Below are maximum gap near the Fermi level and outward shift of the neighbours for 18 point defects in crystals that contain selenium. Every value is a calculated result. The calculations used PBEsol and were run in GPAW.

```
crystal       crystal structure                                                             defect  max. gap near the Fermi level (eV)  mean outward shift of neighbours (Å)
InBiSe3                       –                                In vacancy, sheet, cell of 19 atoms                                0.77                                  0.24
GeSn2Se6                      –                                Sn vacancy, sheet, cell of 26 atoms                                0.42                                  0.23
ZnIn2Se4                    I-4                                In-on-Zn antisite, cell of 35 atoms                                0.81                                  0.16
Bi2Sb2Te3Se3                  –           Se-on-Sb antisite (3-fold site), sheet, cell of 20 atoms                                0.34                                  0.13
BeSe                zinc blende                                Be-on-Se antisite, cell of 54 atoms                                1.01                                  0.05
B6SeC3S2                      –                          Se-on-S antisite, sheet, cell of 36 atoms                                0.94                                  0.03
AlGaCu2Se4                  I-4                                Ga-on-Al antisite, cell of 32 atoms                                0.38                                  0.03
WSeS                          –                          S-on-Se antisite, sheet, cell of 36 atoms                                1.80                                 -0.01
SnSeS                        C2                Sn vacancy (next to 2 S and 4 Se), cell of 23 atoms                                0.38                                 -0.05
Bi4Te5Se                      –                  Te vacancy (site 2 of 3), sheet, cell of 19 atoms                                0.46                                 -0.08
CdHgTeSe                   Pmm2                                       Se vacancy, cell of 31 atoms                                0.62                                 -0.09
Zn2SeS                      R3m                                 S-on-Se antisite, cell of 28 atoms                                1.49                                 -0.09
Ga2Se3                       Cc                         Se vacancy (site 3 of 3), cell of 29 atoms                                1.30                                 -0.11
GeSn2Se4S2                    –  Ge-on-Sn antisite (next to 3 S and 3 Se), sheet, cell of 27 atoms                                0.31                                 -0.12
Ga8Se7S                       –                  Se vacancy (site 1 of 3), sheet, cell of 31 atoms                                0.94                                 -0.13
GeSeS                I2_12_12_1                                 Ge-on-S antisite, cell of 36 atoms                                1.16                                 -0.20
Al2TeSe                       –                                Se vacancy, sheet, cell of 35 atoms                                0.91                                 -0.29
Ga6Te3SeS2                    –        Ga vacancy (next to 1 Ga and 3 Te), sheet, cell of 35 atoms                                0.60                                 -0.31
```

The largest maximum gap near the Fermi level in the table is that of the S-on-Se antisite in WSeS, 1.80 eV. The smallest is that of the Ge-on-Sn antisite in GeSn2Se4S2, 0.31 eV. No clear tendency links the maximum gap near the Fermi level to the outward shift of the neighbours in these data. The mean maximum gap near the Fermi level is 0.37 eV for the 3 crystals that contain tin and 0.90 eV for all others.